The table below lists the mean nearest-neighbour distance and minimum direct gap of 12 films that contain lithium, all calculated with PBE in GPAW 26.7.0.

```
crystal            crystal structure                     film  mean nearest-neighbour distance (Å)  minimum direct gap (eV)
LiBeAs(100)                   P4/nmm                    5.6 Å                                 2.36                    0.728
Li3Bi(0001)                 P6_3/mmc                   17.0 Å                                 2.75                    0.921
LiBeP(100)                    P4/nmm                    5.4 Å                                 2.28                    0.923
LiNbS3(11-20)                    R3c                   12.6 Å                                 2.34                    0.931
Li2Ga2Se3S(11-20)                  –    8 Å, S at the surface                                 2.34                    1.414
LiAg3Br4(010)                   C2/m                    6.1 Å                                 2.65                    1.442
LiInTe2(110)                   I-42d                    9.2 Å                                 2.75                    1.676
LiPS3(110)                      C2/m                   11.3 Å                                 2.13                    2.129
LiBiI4(110)                     Imma                    6.3 Å                                 2.86                    2.246
LiGaS2(110)                    I-42d                    6.0 Å                                 2.28                    2.723
Li5I3Br2(110)                      –  11 Å, Br at the surface                                 2.75                    3.261
Li2S(110)               antifluorite                    4.0 Å                                 2.38                    3.454
```

No crystal in the table exceeds Li2S(110) in minimum direct gap (3.454 eV), and none falls below LiBeAs(100) (0.728 eV). In this table the mean nearest-neighbour distance and the minimum direct gap show no clear relation to each other. With a mean nearest-neighbour distance of 2.36 Å and 2.38 Å, LiBeAs(100) and Li2S(110) are almost alike in this respect. Their minimum direct gap is not: 0.728 eV against 3.454 eV.